The following table contains calculated change in volume per atom and distance to the site's neighbours for 18 manganese-doped crystals. All calculations used MACE-MPA-0 and were run in MACE 0.3.16.

\begin{tabular}{lrrrr}
\hline
crystal & crystal structure & defect & change in volume (\%) & mean distance to neighbours (Å) \\
\hline
AlN & zinc blende & Mn-doped, cell of 54 atoms & 0.40 & 2.00 \\
Ge & P4\_32\_12 & Mn-doped, cell of 48 atoms & -0.37 & 2.52 \\
TaRuSb & half-Heusler & Mn-doped, cell of 24 atoms & -0.66 & 2.64 \\
Cr2O3 & R-3c & Mn-doped, cell of 40 atoms & 0.82 & 2.13 \\
ScCd3 & P6\_3/mmc & Mn-doped, cell of 24 atoms & -1.52 & 3.07 \\
Al4CuRu & P4/nmm & Mn-doped, cell of 24 atoms & 0.39 & 2.56 \\
FeS2 & Pa-3 & Mn-doped, cell of 24 atoms & 0.60 & 2.29 \\
LiSiNO & Pca2\_1 & Mn-doped, cell of 32 atoms & 2.37 & 2.12 \\
Al3Ir & Cu3Au type & Mn-doped, cell of 32 atoms & 0.25 & 2.73 \\
Na4MgAu & I422 & Mn-doped, cell of 24 atoms & -1.42 & 2.68 \\
Fe3CoB4 & Amm2 & Mn-doped, cell of 24 atoms & -0.34 & 2.14 \\
AlCo2Si2 & P-3m1 & Mn-doped, cell of 30 atoms & 0.54 & 2.50 \\
NaLiTaNbO6 & R3 & Mn-doped, cell of 40 atoms & 1.39 & 2.27 \\
WMoSi2Ge2 & Amm2 & Mn-doped, cell of 36 atoms & -0.93 & 2.62 \\
W & Pm-3n & Mn-doped, cell of 32 atoms & -0.83 & 2.78 \\
TiCrN2 & P4/mmm & Mn-doped, cell of 32 atoms & 0.55 & 2.10 \\
Ta2Ni & I4/mcm & Mn-doped, cell of 24 atoms & 0.37 & 2.59 \\
Al2Ru & I4/mmm & Mn-doped, cell of 27 atoms & -0.41 & 2.77 \\
\hline
\end{tabular}

Crystals with a larger change in volume per atom generally have a smaller distance to the site's neighbours, although the trend is not without exceptions. The trend does not hold for Mn-doped NaLiTaNbO6 and Mn-doped AlN. The change in volume per atom is larger for Mn-doped NaLiTaNbO6 (1.39 %) than for Mn-doped AlN (0.40 %), but the distance to the site's neighbours of Mn-doped NaLiTaNbO6, 2.27 Å, is larger than the 2.00 Å of Mn-doped AlN.